I used UPET with PET-OMat-S to calculate the Debye temperature, longitudinal speed of sound, elastic constant C11 and elastic constant C12 of 8 crystals that contain fluorine. The table collects the results.

| crystal | structure | elastic Debye temperature (K) | longitudinal speed of sound (km/s) | C11 (GPa) | C12 (GPa) |
|---|---|---|---|---|---|
| Cs2SiF6 | Fm-3m | 156.62 | 2.60 | 25 | 12.5 |
| Li3CoF6 | R-3 | 406.32 | 5.05 | 86 | 41.5 |
| K3TeF | Pm-3m | 225.44 | 3.58 | 40 | 9.4 |
| Mn3ZnF8 | P-42m | 315.24 | 5.11 | 141 | 59.4 |
| KF | rock salt | 322.92 | 4.63 | 60 | 13.8 |
| NiWF6 | R-3 | 267.79 | 3.13 | 44 | −3.2 |
| RbKCd2F6 | Fm-3m | 288.11 | 4.44 | 103 | 31.0 |
| KHgCO3F | P-6m2 | 245.52 | 3.91 | 77 | 45.7 |

In most pairs of crystals, the one with the higher elastic constant C11 also has the higher elastic constant C12. One deviation concerns NiWF6 and Cs2SiF6: with 44 GPa against 25 GPa, NiWF6 has the higher elastic constant C11, yet its elastic constant C12, −3.2 GPa, is lower than the 12.5 GPa of Cs2SiF6.